Listed below are 15 crystals of space group P4/mmm with their minimum optical phonon frequency and density, calculated in UPET at the PET-MAD-S 1.6 level.

| crystal | min. optical phonon at Γ (cm⁻¹) | density (g/cm³) |
|---|---|---|
| ZnPd | 178.3 | 10.2 |
| ZrNbCN | 170.8 | 7.4 |
| TaAl4W | 113.5 | 8.5 |
| ScGaN2 | 110.0 | 5.6 |
| TiAlPt2 | 73.6 | 13.0 |
| GaTlAs2 | -29.0 | 7.6 |
| ScTlF4 | -53.6 | 5.1 |
| Pb2SbI | -63.4 | 7.8 |
| Cs3Ag2Cl5 | -65.0 | 4.6 |
| LaYNi2S6 | -102.0 | 5.0 |
| CaMgCl4 | -103.5 | 2.5 |
| SrZnF4 | -118.7 | 4.8 |
| Li2SnPbI6 | -163.5 | 3.7 |
| Na2TiMoO6 | -216.8 | 4.1 |
| NaSnHBr2 | -694.9 | 3.7 |

The density and the minimum optical phonon frequency tend to rise together: where the density is higher, the minimum optical phonon frequency is mostly higher as well. Compared with ZrNbCN, TiAlPt2 has a higher density (13.0 g/cm³ against 7.4 g/cm³) but a minimum optical phonon frequency that is lower (73.6 cm⁻¹ against 170.8 cm⁻¹). This pair runs against the tendency. In the table, the minimum optical phonon frequency of ZnPd (178.3 cm⁻¹) is the highest, and that of NaSnHBr2 (-694.9 cm⁻¹) the lowest.

The table lists phonon frequencies, with imaginary frequencies entered as negative numbers. Any negative entry means the structure is not stable in this arrangement. The calculations say nothing about whether every crystal here can be made. Some have so far existed only on paper.